**Crystals of four elements: calculated formation energy, minimum optical phonon frequency and elastic constant C33**

Listed below are the formation energy, minimum optical phonon frequency and elastic constant C33 of 11 crystals of four elements. All values were calculated at the PET-MAD-S 1.6+D3(BJ) level, with UPET 0.3.1 used throughout.

\begin{tabular}{lrrr}
\hline
crystal & formation energy (eV/atom) & min. optical phonon at Γ (cm⁻¹) & C33 (GPa) \\
\hline
Al2BAsP2 (I-4m2) & -0.3335 & 110.85 & 189 \\
YSc2InN4 (R-3m) & -1.6448 & 104.54 & 381 \\
Lu2ScInN4 (R3m) & -1.6800 & 89.33 & 384 \\
Al2BAsP2 (P3m1) & -0.2883 & 85.73 & 226 \\
Rb2CdCl2F2 (P4/mmm) & -2.3890 & 52.23 & 26 \\
Al3GaBiAs3 (R3m) & -0.3500 & 39.33 & 129 \\
Bi2TeSeS (R3m) & -0.4309 & 38.19 & 43 \\
GaIn2SbP2 (P3m1) & -0.2802 & 27.75 & 122 \\
In4TeSe2S (R3m) & -0.6169 & 18.84 & 39 \\
ZrSn3Se4S4 (P3m1) & -0.7928 & 17.41 & 43 \\
AlGa2InSe4 (P3m1) & -0.6986 & 13.07 & 46 \\
\hline
\end{tabular}

The formation energy ranges from -2.3890 eV/atom for Rb2CdCl2F2 to -0.2802 eV/atom for GaIn2SbP2. No clear relation between the formation energy and the elastic constant C33 is apparent in this table. Averaged over the 3 crystals that contain phosphorus, the formation energy is -0.3007 eV/atom. For the remaining crystals, the average is -1.0754 eV/atom.